Electron affinity and minimum direct gap calculated for films that contain gallium

The following table contains electron affinity and minimum direct gap for 19 films that contain gallium. The values were calculated with VASP at the HSE06 level. Prior to these calculations, all structures were relaxed using r2SCAN.

```
crystal             crystal structure    film  electron affinity (eV)  minimum direct gap (eV)
GaAs(001)                        Pa-3   6.9 Å                   3.688                     2.30
GaIn3Sb2As2(010)                   Cm   4.4 Å                   3.475                     2.15
Ga2InSb3(100)                   I-4m2   8.9 Å                   3.736                     1.15
Ga4BSb2As3(11-20)                 R3m   4.0 Å                   3.558                     2.15
GaIn2Sb3(100)                    Imm2   9.0 Å                   3.617                     1.42
AlGa3InP5(11-20)                  R3m   3.9 Å                   3.432                     2.84
GaIn4Sb3As2(010)                   Cm   6.7 Å                   4.262                     1.14
Al5GaN6(10-10)                   P31m   4.7 Å                   2.981                     3.13
AlGa2Sb2As(11-20)                P3m1   8.5 Å                   3.774                     1.65
Al2GaSb3(11-20)                  P3m1   8.7 Å                   3.851                     1.78
YAl2GaN4(010)                    C2/m   7.7 Å                   4.025                     0.78
ScGaN2(11-20)                    P3m1   5.0 Å                   2.465                     2.62
Al3GaBiAs3(11-20)                 R3m   8.3 Å                   3.804                     1.73
GaN(110)                    rock salt  13.4 Å                   4.211                     1.04
AlGaIn2P4(010)                     Cm  10.0 Å                   4.016                     2.15
Al4GaSb2As3(11-20)                R3m   6.2 Å                   4.753                     0.81
GaInP2(11-20)                    P3m1   6.0 Å                   4.154                     2.11
Ga2GeS(110)                     I-42d   4.0 Å                   3.424                     2.21
Ga2BAs3(11-20)                   P3m1   3.9 Å                   3.488                     2.44
```

Where the electron affinity is larger, the minimum direct gap is, as a rule, smaller. An exception is formed by AlGaIn2P4(010) and GaIn2Sb3(100): the electron affinity of AlGaIn2P4(010) (4.016 eV) is larger than that of GaIn2Sb3(100) (3.617 eV), yet its minimum direct gap (2.15 eV) is larger than that of GaIn2Sb3(100) (1.42 eV). The tendency is likewise not followed by GaInP2(11-20) and Ga2InSb3(100). The larger electron affinity is found for GaInP2(11-20) (4.154 eV, compared with 3.736 eV for Ga2InSb3(100)), while the minimum direct gap of GaInP2(11-20), 2.11 eV, is larger than that of Ga2InSb3(100), 1.15 eV. Although GaAs(001) and Ga2InSb3(100) have almost equal electron affinities, 3.688 eV and 3.736 eV, their minimum direct gaps are clearly different, at 2.30 eV and 1.15 eV.